For 6 crystals that contain lead, the table gives the mean nearest-neighbour distance, Poisson's ratio, transverse speed of sound and longitudinal speed of sound as obtained from WC calculations carried out with SIESTA.

```
crystal	structure	mean nearest-neighbour distance (Å)	Poisson's ratio	transverse speed of sound (km/s)	longitudinal speed of sound (km/s)
Pb3Te2S	P-3m1	3.11	0.262	1.9	3.308
Pb4Se3S	Pm-3m	3.05	0.269	2.0	3.483
Pb2SeS	P4/mmm	3.02	0.271	2.0	3.490
Ti2CdPb	Pmmm	2.93	0.296	2.3	4.299
Zn3PbTe4	P-43m	2.71	0.474	0.6	2.857
Ti2SnPbO6	I4mm	1.99	0.270	2.6	4.663
```

The mean nearest-neighbour distance ranges from 1.99 Å for Ti2SnPbO6 to 3.11 Å for Pb3Te2S. If the crystals are compared in pairs, the one with the higher Poisson's ratio mostly has the smaller mean nearest-neighbour distance.

Ti2CdPb and Ti2SnPbO6 show that the rule can fail. The Poisson's ratio is higher for Ti2CdPb (0.296) than for Ti2SnPbO6 (0.270), whereas the mean nearest-neighbour distance is larger for Ti2CdPb (2.93 Å) than for Ti2SnPbO6 (1.99 Å). In Poisson's ratio, Pb2SeS and Ti2SnPbO6 hardly differ (0.271 against 0.270). In mean nearest-neighbour distance, however, they are well apart, at 3.02 Å and 1.99 Å.